# Table of distance to the site's neighbours, gap between filled and empty levels and change in volume per atom for point defects in crystals that contain sulfur

The table below lists the distance to the site's neighbours, gap between filled and empty levels and change in volume per atom of 11 point defects in crystals that contain sulfur, all calculated with HSE06 in the unnamed code.

| crystal | crystal structure | defect | mean distance to neighbours (Å) | gap between filled and empty levels (eV) | change in volume (%) |
|---|---|---|---|---|---|
| AgGaS2 | I-42d | In-doped, cell of 32 atoms | 2.4603 | 2.12 | 1.67 |
| Cu2AgPS4 | Pmn2_1 | Au-doped, cell of 32 atoms | 2.6486 | 2.56 | 1.98 |
| ZnAg2SnS4 | I-42m | Te-doped, cell of 32 atoms | 2.7237 | 0.98 | 2.08 |
| ZnS | P6_3mc | Se-doped, cell of 36 atoms | 2.6427 | 2.23 | 1.94 |
| CuSbS2 | Pnma | Si-doped, cell of 32 atoms | 2.4758 | 0.02 | -0.15 |
| MgCu2SiS4 | Pmn2_1 | B-doped, cell of 32 atoms | 1.9410 | 0.00 | -2.51 |
| Mg2AlAgS4 | I-42m | Fe-doped, cell of 64 atoms | 2.3887 | 3.28 | -0.30 |
| Ga2S3 | Cc | As-doped, cell of 40 atoms | 2.4379 | 1.20 | 1.12 |
| Ag3AsS4 | Pmn2_1 | 12.5% Bi | 2.4602 | 1.20 | 1.22 |
| BaAl2Se2S2 | Cccm | 25% As | 2.4608 | 1.03 | 0.53 |
| In2S3 | R-3c | Si-doped, cell of 30 atoms | 2.4091 | 0.00 | -1.59 |

In the change in volume per atom column the two ends are Te-doped ZnAg2SnS4 and B-doped MgCu2SiS4: Te-doped ZnAg2SnS4 has the largest change in volume per atom with 2.08 %, and B-doped MgCu2SiS4 the smallest change in volume per atom with -2.51 %. Most crystals with a larger distance to the site's neighbours also show a larger change in volume per atom, but this holds as a tendency rather than a rule. Compare Si-doped CuSbS2 with Ag3AsS4 with 12.5% Bi. Although Si-doped CuSbS2 has a larger distance to the site's neighbours (2.4758 Å versus 2.4602 Å), its change in volume per atom is smaller (-0.15 % versus 1.22 %). For the 5 crystals that contain silver, the change in volume per atom averages 1.33 %, compared with -0.11 % for all the others.